Table of volume per atom and density: crystals that contain lead

The following 10 crystals that contain lead were calculated with PET-OMat-S+D3(BJ) in UPET, and the table reports their volume per atom and density. Of the quantities listed, the mean atomic mass is the one determined by the formula and not by the calculations.

| crystal | mean atomic mass (u) | volume per atom (Å³) | density (g/cm³) |
|---|---|---|---|
| CsKPb2Cl6 (P4/mmm) | 79.91 | 35.9 | 3.693 |
| CdPbI4 (P3m1) | 137.87 | 38.4 | 5.968 |
| PbF4 (I4/mmm) | 56.64 | 15.4 | 6.125 |
| CdPbTeSe (Pmm2) | 131.55 | 37.2 | 5.872 |
| MgPbBr2Cl2 (Cm) | 77.04 | 28.5 | 4.485 |
| Cs4CdPb3Br12 (Im-3m) | 111.22 | 39.6 | 4.658 |
| HgPbTe2 (P-4m2) | 165.75 | 41.1 | 6.689 |
| MnPbI4 (R-3m) | 128.29 | 36.4 | 5.854 |
| TiSnPb2O6 (I4/m) | 67.70 | 13.0 | 8.661 |
| Zn3Pb3Te5S (P3m1) | 123.98 | 34.5 | 5.974 |

Of all entries, HgPbTe2 shows the largest volume per atom (41.1 Å³). At the other end stands TiSnPb2O6, with 13.0 Å³. There is a general tendency for the mean atomic mass to increase along with the volume per atom, with some departures from it. A case that does not fit is the comparison of Cs4CdPb3Br12 (volume per atom 39.6 Å³, mean atomic mass 111.22 u) with CdPbTeSe (volume per atom 37.2 Å³, mean atomic mass 131.55 u), where the larger volume per atom is accompanied by a lower mean atomic mass. With volumes per atom of 35.9 Å³ and 36.4 Å³, CsKPb2Cl6 and MnPbI4 are nearly alike in this respect, but their mean atomic masses, 79.91 u and 128.29 u, are clearly apart. The 3 crystals that contain cadmium have a mean volume per atom of 38.4 Å³, compared with 29.3 Å³ for the others.